The table lists shear modulus and bulk modulus for 8 crystals of four elements. I calculated every value with PET-OMAD-S, running UPET.

```
crystal	structure	shear modulus (GPa)	bulk modulus (GPa)
ZrHf2MoN4	P3m1	128.54	256.01
MgCd4SeS4	I-4m2	16.02	57.18
HfInIrRu	F-43m	102.61	203.73
ZnSnSbP	Cc	27.22	55.88
Ti2WMoSi4	Pmm2	64.34	176.91
MgTiAl2N4	P-6m2	87.22	186.85
TiAlWSn3	Cc	48.46	104.50
ZnCd2TeS2	P3m1	18.26	53.32
```

Where the shear modulus is higher, the bulk modulus tends to be higher too. Against this, ZnSnSbP has a higher shear modulus than MgCd4SeS4 (27.22 GPa against 16.02 GPa), while its bulk modulus is lower: 55.88 GPa against 57.18 GPa. The highest shear modulus belongs to ZrHf2MoN4 (128.54 GPa), while MgCd4SeS4 has the lowest (16.02 GPa).